Comparing elastic constant C13, elastic constant C11, shear modulus and Debye temperature in crystals of space group R-3m

The table below collects the elastic constant C13, elastic constant C11, shear modulus and Debye temperature for 9 crystals of space group R-3m, computed with SevenNet-0 in SevenNet 0.13.0.

```
crystal     C13 (GPa)  C11 (GPa)  shear modulus (GPa)  elastic Debye temperature (K)
CdPbSe2         42.15         75                 20.1                          183.8
Co3Sn2Te2       96.44        168                 38.9                          269.9
Cu3Ir          105.88        276                 44.2                          271.8
NaBiO2          33.60        122                 30.1                          275.1
Ti3Mo2         149.79        209                 30.1                          279.0
Zr4HfC2O3      149.51        305                 43.3                          335.0
K2ZnS2O6        22.76        115                 23.1                          367.8
TaV2Co6Ni3     147.28        318                 61.9                          373.8
Zr3GeO8        172.45        312                 79.8                          548.5
```

Nothing in the table has a Debye temperature above that of Zr3GeO8, 548.5 K, or below that of CdPbSe2, 183.8 K. On the whole, elastic constant C11 and Debye temperature go up together, in the sense that crystals whose elastic constant C11 is higher mostly have a higher Debye temperature. Take Cu3Ir and K2ZnS2O6, though. The elastic constant C11 of Cu3Ir is higher, 276 GPa to 115 GPa, but its Debye temperature, at 271.8 K, is lower than the 367.8 K of K2ZnS2O6. In elastic constant C11, TaV2Co6Ni3 and Zr3GeO8 are almost level, 318 GPa against 312 GPa. In Debye temperature they are clearly apart, 373.8 K against 548.5 K.

These are calculations, so they do not show whether every crystal here can be made. A few exist only on paper.